### Values of density of states near the Fermi level and formation energy for crystals of space group I422 that contain lead

Here we look at 9 crystals of space group I422 that contain lead. For each one the table gives density of states near the Fermi level and formation energy, calculated with PBE using Quantum ESPRESSO.

| crystal | DOS within 0.2 eV of the Fermi level (states/eV per atom) | formation energy (eV/atom) |
|---|---|---|
| HgPdPb4 | 0.415 | -0.07 |
| AgAuPb4 | 0.384 | -0.05 |
| AuRhPb4 | 0.538 | -0.05 |
| HgPtPb4 | 0.410 | -0.04 |
| NiAuPb4 | 0.557 | 0.03 |
| HgRhPb4 | 0.588 | 0.04 |
| NiHgPb4 | 0.502 | 0.12 |
| CoAuPb4 | 0.836 | 0.15 |
| CoHgPb4 | 0.937 | 0.25 |

On the whole, a higher density of states near the Fermi level goes with a higher formation energy in this table. A few crystals may not follow this. NiAuPb4 and NiHgPb4 go against this tendency. NiAuPb4 has the higher density of states near the Fermi level of the two (0.557 states/eV per atom and 0.502 states/eV per atom), but its formation energy of 0.03 eV/atom is lower than that of NiHgPb4, which is 0.12 eV/atom. The highest density of states near the Fermi level in this set belongs to CoHgPb4, and the lowest density of states near the Fermi level belongs to AgAuPb4. Their values are 0.937 states/eV per atom and 0.384 states/eV per atom.